# Results for crystals that contain nitrogen: densities of states near the Fermi level

For 13 crystals that contain nitrogen I calculated the densities of states near the Fermi level with LAK, using VASP, and the following table sets out the results. The geometries used here come from an earlier relaxation with PBE, which is a different method. One column differs from the others: the mean atomic mass is given by the formula, not by the calculations.

```
crystal,structure,mean atomic mass (u),DOS within 0.2 eV of the Fermi level (states/eV per atom)
HfN,rock salt,96,0.298
AlIn4P2N3,R3m,59,0.068
Hf5C2N3,C2/m,96,0.209
NbCrN,P4/nmm,53,0.371
SnPbSbN,P3m1,115,0.284
Ga4BiN3,P-4m2,66,0.239
HfTi3CN3,R3m,47,0.347
HfTiNbN3,I4mm,60,0.340
Zr3CN2,Immm,52,0.274
VWN2,Imm2,66,0.528
Zr4Mo2BN,P-3m1,73,0.828
ZrTi2N3,I4/mmm,38,0.383
CdSnN2,P3m1,65,0.120
```

At one end of the range in density of states near the Fermi level stands Zr4Mo2BN with 0.828 states/eV per atom, at the other AlIn4P2N3 with 0.068 states/eV per atom. If there is a connection between density of states near the Fermi level and mean atomic mass in these crystals, the table does not show it clearly.